**Crystals of space group P6/mmm: calculated density of states near the Fermi level and Fermi velocity**

Here we give the density of states near the Fermi level and Fermi velocity for 10 crystals of space group P6/mmm. These are calculated values, obtained with LDA in FLEUR. The atomic positions and cell shapes had already been relaxed with PBEsol, not with the method used for these calculations. The mean atomic mass column needs no calculation, since it is fixed by the formula of each crystal.

<table>
<tr><th>crystal</th><th>mean atomic mass (u)</th><th>DOS within 0.2 eV of the Fermi level (states/eV per atom)</th><th>mean Fermi velocity (×10⁵ m/s)</th></tr>
<tr><td>LiZn2</td><td>46</td><td>0.26</td><td>10.3</td></tr>
<tr><td>TaB2</td><td>68</td><td>0.32</td><td>9.0</td></tr>
<tr><td>BaAu2</td><td>177</td><td>0.34</td><td>6.1</td></tr>
<tr><td>SrGa2</td><td>76</td><td>0.44</td><td>5.5</td></tr>
<tr><td>In</td><td>115</td><td>0.49</td><td>12.1</td></tr>
<tr><td>LaCu2</td><td>89</td><td>0.62</td><td>5.3</td></tr>
<tr><td>LaGe2</td><td>95</td><td>0.70</td><td>5.3</td></tr>
<tr><td>LaAu2</td><td>178</td><td>0.83</td><td>4.5</td></tr>
<tr><td>LaAg2</td><td>118</td><td>0.88</td><td>4.1</td></tr>
<tr><td>Ti</td><td>48</td><td>0.99</td><td>2.3</td></tr>
</table>

Ti has the highest density of states near the Fermi level in the set, at 0.99 states/eV per atom, while the lowest density of states near the Fermi level belongs to LiZn2, at 0.26 states/eV per atom. Sorting the table by Fermi velocity shows the density of states near the Fermi level mostly decreasing as the Fermi velocity increases. In goes against the trend when set beside TaB2. Its Fermi velocity is higher, 12.1 ×10⁵ m/s against 9.0 ×10⁵ m/s, while its density of states near the Fermi level is higher, 0.49 states/eV per atom against 0.32 states/eV per atom. The density of states near the Fermi level shows no consistent direction down the group in LaCu2 0.62 states/eV per atom, LaAg2 0.88 states/eV per atom, LaAu2 0.83 states/eV per atom. The 4 crystals that contain lanthanum have a mean density of states near the Fermi level of 0.76 states/eV per atom, compared with 0.47 states/eV per atom for the rest.